Set: 13 crystals of three elements. Quantities: band gaps. Source: HSE03 calculations in VASP 6.6.1. Relaxation of the structures preceded these runs and used r2SCAN. Mean atomic mass comes from the formula, not from the calculations.

```
crystal	structure	band gap (eV)	mean atomic mass (u)
K2GeF6	P-3m1	8.4	29.42
ScGaO3	P6_3cm	4.7	32.54
Ge2SnO6	C2/c	3.9	40.00
BaCu2O2	I4_1/amd	2.4	59.28
CuSbF4	R-3m	2.4	43.55
NaSbO3	Cmcm	2.3	38.55
Ga3InN4	Cm	2.0	47.50
ZnCdTe2	Pmn2_1	1.6	108.25
Cu2PbO2	C2/c	1.4	73.26
Zr2As2S	P-3m1	0.8	72.87
In7As6P	R3m	0.3	91.73
Nb6AlGa	Pm-3	0.0	81.77
CdHgS2	P4/mmm	0.0	94.28
```

A higher mean atomic mass usually goes with a smaller band gap in this table. ZnCdTe2 goes against this. Its mean atomic mass is higher than that of Nb6AlGa (108.25 u against 81.77 u). Yet its band gap is larger (1.6 eV against 0.0 eV).